**Density, formation energy and mean nearest-neighbour distance of crystals of space group R3m**

11 crystals of space group R3m. Columns: density, formation energy and mean nearest-neighbour distance. Values calculated with PBE, run in VASP.

| crystal | density (g/cm³) | formation energy (eV/atom) | mean nearest-neighbour distance (Å) |
|---|---|---|---|
| Sc2AlBN4 | 4.1 | −0.822 | 2.0705 |
| NaAuBrCl | 4.6 | −0.836 | 2.6586 |
| Y2Sc4AlN7 | 4.8 | −1.668 | 2.2747 |
| CrAgS2 | 5.0 | −0.478 | 2.4124 |
| Li4CuAgSb2 | 5.4 | −0.443 | 2.7702 |
| Mg3Hg4Se5S2 | 5.7 | −0.645 | 2.6023 |
| Sb5As3 | 6.1 | 0.013 | 2.7826 |
| CaHfPN | 6.6 | −1.284 | 2.4468 |
| Ru4GeC3 | 8.2 | 0.467 | 2.0086 |
| CaZrAu2Sn2 | 8.6 | −0.638 | 2.8183 |
| Y2Pt2SbAs | 9.1 | −1.168 | 2.7941 |

Formation energy and density show no consistent trend here. Range of formation energy: from −1.668 eV/atom for Y2Sc4AlN7 to 0.467 eV/atom for Ru4GeC3.

Averaged over the 3 crystals that contain nitrogen, the formation energy is −1.258 eV/atom. Over the rest it is −0.466 eV/atom. Mg3Hg4Se5S2 and CaZrAu2Sn2: nearly equal formation energy (−0.645 eV/atom, −0.638 eV/atom), clearly different density (5.7 g/cm³, 8.6 g/cm³). Whether every crystal listed here can be synthesized is not settled by calculations of this kind, and some are known only on paper.